## The bulk modulus and minimum optical phonon frequency of crystals of space group R3 from calculations

In this section we compare 11 crystals of space group R3. With r2SCAN in the unnamed code, we calculate their bulk modulus and minimum optical phonon frequency, which the table lists.

\begin{tabular}{lrr}
\hline
crystal & bulk modulus (GPa) & min. optical phonon at Γ (cm⁻¹) \\
\hline
Lu2MgHfO6 & 152 & 119 \\
Sc2AlN3 & 155 & 172 \\
Al3InO6 & 225 & 183 \\
ScAlGa2O6 & 219 & 190 \\
La4Y2O9 & 127 & 87 \\
GdGa3O6 & 185 & 126 \\
Y3AlO6 & 155 & 162 \\
AlGa2InO6 & 218 & 154 \\
Co4SiGe3 & 190 & 156 \\
Si11Sn & 90 & 90 \\
Si11Ge & 95 & 101 \\
\hline
\end{tabular}

Of all the crystals here, Al3InO6 shows the highest bulk modulus, at 225 GPa, while Si11Sn shows the lowest bulk modulus, at 90 GPa. As a rule, the table shows a higher bulk modulus for crystals whose minimum optical phonon frequency is higher. Compared with AlGa2InO6, Sc2AlN3 goes against the trend. It has a higher minimum optical phonon frequency, 172 cm⁻¹ instead of 154 cm⁻¹, and still its bulk modulus of 155 GPa is lower than the 218 GPa of AlGa2InO6. The 3 crystals that contain gallium have a mean bulk modulus of 207 GPa, while the others average 149 GPa. Some of these crystals exist only on paper, and calculations like these do not reveal whether all of them can be made.